# Crystals of space group P6_3/mmc and their volumes per atom

MACE-MPA-0 calculations performed in MACE provide the volumes per atom of the 10 crystals of space group P6_3/mmc collected here. The mean atomic mass listed in the table is obtained from the formula and does not depend on the calculations.

| crystal | mean atomic mass (u) | volume per atom (Å³) |
|---|---|---|
| ZrAlNi2 | 58.90 | 14.7 |
| Cr2AlB | 35.45 | 11.5 |
| NaNbO2 | 36.97 | 11.3 |
| LiAgSn | 77.84 | 20.0 |
| Nb2Al | 70.93 | 17.1 |
| ZrOs2 | 157.23 | 17.0 |
| SrTiTe3 | 103.66 | 30.4 |
| HfTi3 | 80.52 | 18.4 |
| Li2Pt | 69.65 | 13.7 |
| BaMnO3 | 48.05 | 14.4 |

No crystal in the table exceeds the volume per atom of SrTiTe3 (30.4 Å³), and none falls below that of NaNbO2 (11.3 Å³). Mean atomic mass and volume per atom are positively correlated in this set: crystals whose mean atomic mass is higher mostly have a larger volume per atom. ZrOs2 and LiAgSn run counter to this tendency. With 157.23 u, ZrOs2 has a higher mean atomic mass than LiAgSn with 77.84 u, but a smaller volume per atom: 17.0 Å³ compared with 20.0 Å³.